Here you will find calculated values of the density of states near the Fermi level and work function for 20 films with (100) faces. The calculations were done with r2SCAN in VASP 6.6.1. Structural relaxation was done beforehand with PBEsol, and the values here were calculated on those structures.

```json
[
  {"crystal": "Al2Ni(100)", "crystal structure": "Immm", "film": "7.8 Å", "DOS within 0.2 eV of the Fermi level (states/eV per atom)": 0.30, "work function (eV)": 4.64},
  {"crystal": "Ti2SiGe(100)", "crystal structure": "C2/m", "film": "8.7 Å", "DOS within 0.2 eV of the Fermi level (states/eV per atom)": 0.67, "work function (eV)": 3.71},
  {"crystal": "TaVN2(100)", "crystal structure": "Imm2", "film": "7.1 Å", "DOS within 0.2 eV of the Fermi level (states/eV per atom)": 0.59, "work function (eV)": 4.42},
  {"crystal": "LaIrSi3(100)", "crystal structure": "I4mm", "film": "8.5 Å", "DOS within 0.2 eV of the Fermi level (states/eV per atom)": 0.44, "work function (eV)": 4.09},
  {"crystal": "TiPdSi2(100)", "crystal structure": "Pmn2_1", "film": "5.9 Å", "DOS within 0.2 eV of the Fermi level (states/eV per atom)": 0.61, "work function (eV)": 4.60},
  {"crystal": "NiAs2(100)", "crystal structure": "Pnnm", "film": "11.7 Å", "DOS within 0.2 eV of the Fermi level (states/eV per atom)": 0.29, "work function (eV)": 4.85},
  {"crystal": "TiNbSi4(100)", "crystal structure": "Pmma", "film": "5.4 Å", "DOS within 0.2 eV of the Fermi level (states/eV per atom)": 0.39, "work function (eV)": 4.60},
  {"crystal": "CaNi2P2(100)", "crystal structure": "I4/mmm", "film": "7.7 Å", "DOS within 0.2 eV of the Fermi level (states/eV per atom)": 0.47, "work function (eV)": 3.90},
  {"crystal": "Os3Sb4P2(100)", "crystal structure": "–", "film": "9 Å, P at the surface", "DOS within 0.2 eV of the Fermi level (states/eV per atom)": 0.44, "work function (eV)": 5.03},
  {"crystal": "PdPtSi(100)", "crystal structure": "C2/m", "film": "13.1 Å", "DOS within 0.2 eV of the Fermi level (states/eV per atom)": 0.26, "work function (eV)": 4.76},
  {"crystal": "Al3Co2(100)", "crystal structure": "C2/m", "film": "11.1 Å", "DOS within 0.2 eV of the Fermi level (states/eV per atom)": 0.52, "work function (eV)": 4.08},
  {"crystal": "SrCu2Sb2(100)", "crystal structure": "P4/nmm", "film": "4.5 Å", "DOS within 0.2 eV of the Fermi level (states/eV per atom)": 0.36, "work function (eV)": 3.94},
  {"crystal": "NiPdGe(100)", "crystal structure": "Pmn2_1", "film": "7.8 Å", "DOS within 0.2 eV of the Fermi level (states/eV per atom)": 0.61, "work function (eV)": 4.85},
  {"crystal": "PtRu3(100)", "crystal structure": "Imm2", "film": "4.1 Å", "DOS within 0.2 eV of the Fermi level (states/eV per atom)": 1.39, "work function (eV)": 4.61},
  {"crystal": "RhGe(100)", "crystal structure": "Pnma", "film": "11.3 Å", "DOS within 0.2 eV of the Fermi level (states/eV per atom)": 0.52, "work function (eV)": 4.64},
  {"crystal": "RuP(100)", "crystal structure": "Pnma", "film": "11.0 Å", "DOS within 0.2 eV of the Fermi level (states/eV per atom)": 0.67, "work function (eV)": 4.99},
  {"crystal": "MnFe6(100)", "crystal structure": "C2/m", "film": "8.7 Å", "DOS within 0.2 eV of the Fermi level (states/eV per atom)": 0.81, "work function (eV)": 4.23},
  {"crystal": "IrO2(100)", "crystal structure": "rutile", "film": "6.7 Å", "DOS within 0.2 eV of the Fermi level (states/eV per atom)": 0.75, "work function (eV)": 6.46},
  {"crystal": "Hf2Cu(100)", "crystal structure": "I4/mmm", "film": "6.3 Å", "DOS within 0.2 eV of the Fermi level (states/eV per atom)": 1.00, "work function (eV)": 3.35},
  {"crystal": "ZrSi(100)", "crystal structure": "Pnma", "film": "3.5 Å", "DOS within 0.2 eV of the Fermi level (states/eV per atom)": 0.68, "work function (eV)": 2.91}
]
```

There is no clear connection between the work function and the density of states near the Fermi level among these crystals. PtRu3(100) and RhGe(100) are a useful pair to compare. Their work function is nearly equal, 4.61 eV and 4.64 eV, while the density of states near the Fermi level differs clearly, 1.39 states/eV per atom and 0.52 states/eV per atom. Of all crystals in the table, IrO2(100) has the largest work function (6.46 eV) and ZrSi(100) the smallest (2.91 eV).